## Worked example: the density of states near the Fermi level and maximum atomic spin moment of crystals of the WC type

The table below lists the density of states near the Fermi level and maximum atomic spin moment of 6 crystals of the WC type. All values were calculated with r2SCAN in VASP. Before these calculations were made, the structures were relaxed with PBE.

```
crystal  DOS within 0.2 eV of the Fermi level (states/eV per atom)  max. spin moment of an atom (μB)
CoAg                                                          0.48                             1.999
TiIn                                                          0.76                             0.800
TiN                                                           0.43                             0.662
FeCo                                                          1.16                             2.775
CoRh                                                          0.82                             2.127
CoCu                                                          0.51                             1.865
```

The density of states near the Fermi level ranges from 0.43 states/eV per atom for TiN to 1.16 states/eV per atom for FeCo. There is a general tendency for the density of states near the Fermi level to be higher where the maximum atomic spin moment is larger. The trend does not hold for CoAg and TiIn. Although the maximum atomic spin moment of CoAg is larger (1.999 μB compared with 0.800 μB), its density of states near the Fermi level of 0.48 states/eV per atom is lower than the 0.76 states/eV per atom of TiIn.